Films with (010) faces that contain platinum: calculated work function and mean nearest-neighbour distance

We consider 17 films with (010) faces that contain platinum. Their work function and mean nearest-neighbour distance were calculated at the PBE level with VASP 6.6.1 and are listed in the table.

| crystal | crystal structure | film | work function (eV) | mean nearest-neighbour distance (Å) |
|---|---|---|---|---|
| PtRhO4(010) | Cmmm | 12.9 Å | 6.7 | 1.98 |
| PtOsO4(010) | Cmmm | 9.7 Å | 6.2 | 1.99 |
| NiPtSiGe(010) | P2_1/m | 3.6 Å | 4.5 | 2.29 |
| Ni2PtIrSi4(010) | – | 12 Å, Ir at the surface | 4.8 | 2.32 |
| NiPtSi2(010) | – | 12 Å, Pt at the surface | 4.7 | 2.34 |
| Ni3Pd2PtSi3(010) | Amm2 | 5.3 Å | 4.6 | 2.34 |
| PtIrSi2(010) | P2_1/m | 3.6 Å | 4.7 | 2.37 |
| Pt2SiGe(010) | Pmc2_1 | 6.1 Å | 4.7 | 2.38 |
| Ni2PtGe3(010) | – | 10 Å, Pt at the surface | 4.9 | 2.40 |
| NiPtGe2(010) | Pmc2_1 | 6.1 Å | 4.7 | 2.43 |
| Ti2NiPtSi4(010) | – | 13 Å, Ni at the surface | 4.6 | 2.46 |
| NiCu2Pt(010) | C2/m | 5.3 Å | 4.8 | 2.50 |
| VNiPt(010) | Imm2 | 9.1 Å | 4.6 | 2.53 |
| Sc2Pt3Si2(010) | Pbam | 4.4 Å | 3.8 | 2.53 |
| Pt2Ge3Pb(010) | – | 12 Å, Pb at the surface | 3.9 | 2.56 |
| Cu2Pt(010) | Immm | 9.2 Å | 5.0 | 2.59 |
| NbPt2(010) | Immm | 4.0 Å | 5.4 | 2.66 |

Sorting the crystals by mean nearest-neighbour distance does not bring any clear order into their work functions. Of all entries, PtRhO4(010) shows the largest work function and Sc2Pt3Si2(010) the smallest, at 6.7 eV and 3.8 eV respectively.